Calculated mean nearest-neighbour distance and formation energy of crystals of space group P3m1

Table contents: mean nearest-neighbour distance and formation energy of 10 crystals of space group P3m1, from PBEsol calculations performed with VASP.

| crystal | mean nearest-neighbour distance (Å) | formation energy (eV/atom) |
|---|---|---|
| Ga3BP2N2 | 1.98 | 0.13 |
| TiNbMo2N4 | 2.14 | -1.05 |
| Si6Ge5Sn | 2.40 | 0.05 |
| Ga5GeSn2 | 2.61 | 0.11 |
| In3SbAsP | 2.62 | -0.12 |
| GaIn3Sb2As2 | 2.65 | -0.08 |
| LuCuBiI | 2.68 | -0.21 |
| Si3Pb13 | 2.85 | 0.44 |
| Ge2SnTe2Se | 2.85 | -0.21 |
| BaSrHgBi2 | 3.22 | -0.69 |

Si3Pb13 has the highest formation energy in the table (0.44 eV/atom), and TiNbMo2N4 has the lowest formation energy (-1.05 eV/atom). The data give no consistent trend linking mean nearest-neighbour distance to formation energy.

These calculations do not establish whether all of these crystals can be synthesised. Some are known only as computed structures.